### Crystals that contain antimony: longitudinal speed of sound and formation energy

The table lists the longitudinal speed of sound and formation energy of 11 crystals that contain antimony. All values were calculated with PET-OMat-S in UPET.

| crystal | structure | longitudinal speed of sound (km/s) | formation energy (eV/atom) |
|---|---|---|---|
| Cd3Sb2 | Pn-3m | 2.68 | 0.0843 |
| Au5Sb | R32 | 2.94 | 0.0148 |
| In4AuSb5 | R3m | 2.96 | −0.0473 |
| Sr2Mg3CdBi2Sb2 | Cm | 3.41 | −0.5958 |
| GaIn2Sb2As | Imm2 | 3.68 | −0.1416 |
| GaIn2SbAs2 | Cm | 3.89 | −0.1931 |
| Al2Ga2InSb5 | Cm | 3.97 | −0.1292 |
| Ga6Sb3As2P | P31m | 4.27 | −0.2004 |
| Al2Ga3Sb3N2 | Cm | 4.54 | −0.1515 |
| Ti4Co3IrSb4 | P-43m | 5.26 | −0.6790 |
| Al6SbN5 | Cm | 7.02 | −0.8527 |

In most pairs of crystals, the one with the higher formation energy has the lower longitudinal speed of sound. Al2Ga2InSb5 and Sr2Mg3CdBi2Sb2 go against this tendency. Al2Ga2InSb5 has the higher formation energy, −0.1292 eV/atom against −0.5958 eV/atom. Yet its longitudinal speed of sound is higher, 3.97 km/s against 3.41 km/s. Sorted by formation energy, the table starts with Al6SbN5 at −0.8527 eV/atom. It ends with Cd3Sb2 at 0.0843 eV/atom.